**Table: net spin moment per atom and Fermi velocity of crystals with the half-Heusler structure that contain platinum**

Calculations with PBE in GPAW gave the net spin moment per atom and Fermi velocity listed here. The table holds 7 crystals with the half-Heusler structure that contain platinum. The crystal structures were relaxed beforehand with PBEsol.

| crystal | net moment per atom (μB) | mean Fermi velocity (×10⁵ m/s) |
|---|---|---|
| TiCuPt | 0.31 | 2.9 |
| NiCuPt | 0.31 | 1.7 |
| MnPtSn | 1.19 | 5.2 |
| MnGaPt | 1.22 | 3.1 |
| MnPtP | 1.33 | 5.3 |
| MnPtAs | 1.33 | 6.4 |
| MnPtSb | 1.34 | 7.9 |

Compare Fermi velocity and net spin moment per atom. In most cases, the crystal with the higher Fermi velocity also has the larger net spin moment per atom. The tendency does not hold for MnPtSn and MnGaPt. The Fermi velocity is 5.2 ×10⁵ m/s for MnPtSn and 3.1 ×10⁵ m/s for MnGaPt. The net spin moment per atom is 1.19 μB for MnPtSn and 1.22 μB for MnGaPt, so smaller for MnPtSn.